The table lists the shear modulus, basal-plane thermal expansion coefficient at 300 K, maximum zone-centre phonon frequency without LO shift and lattice parameter a of 10 crystals of the WC type, calculated with PET-OMAD-S in UPET 0.3.1.

```
crystal,shear modulus (GPa),basal-plane thermal expansion coefficient at 300 K (×10⁻⁶/K),"max. phonon at Γ, no LO shift (cm⁻¹)",a (Å)
YTe,41.7,9.27,186.28,4.05
CdPt,47.1,11.39,191.80,2.93
CuRu,72.2,5.85,257.30,2.60
VSe,93.6,11.29,305.56,3.26
WSi,95.8,23.19,435.86,3.08
TiS,109.8,9.19,392.10,3.22
NbN,187.1,6.37,539.57,2.94
TaN,199.5,5.96,533.71,2.93
MoC,212.2,4.32,590.07,2.89
VN,257.5,4.57,602.65,2.71
```

The basal-plane thermal expansion coefficient at 300 K and the lattice parameter a largely increase together: the larger the lattice parameter a, the larger the basal-plane thermal expansion coefficient at 300 K in most cases. Against this tendency, the basal-plane thermal expansion coefficient at 300 K of YTe (9.27 ×10⁻⁶/K) is smaller than that of WSi (23.19 ×10⁻⁶/K), even though the lattice parameter a of YTe (4.05 Å) is larger than that of WSi (3.08 Å). The basal-plane thermal expansion coefficient at 300 K ranges from 4.32 ×10⁻⁶/K for MoC to 23.19 ×10⁻⁶/K for WSi. A mean basal-plane thermal expansion coefficient at 300 K of 5.63 ×10⁻⁶/K is obtained for the 3 crystals that contain nitrogen, compared with 10.64 ×10⁻⁶/K for the others.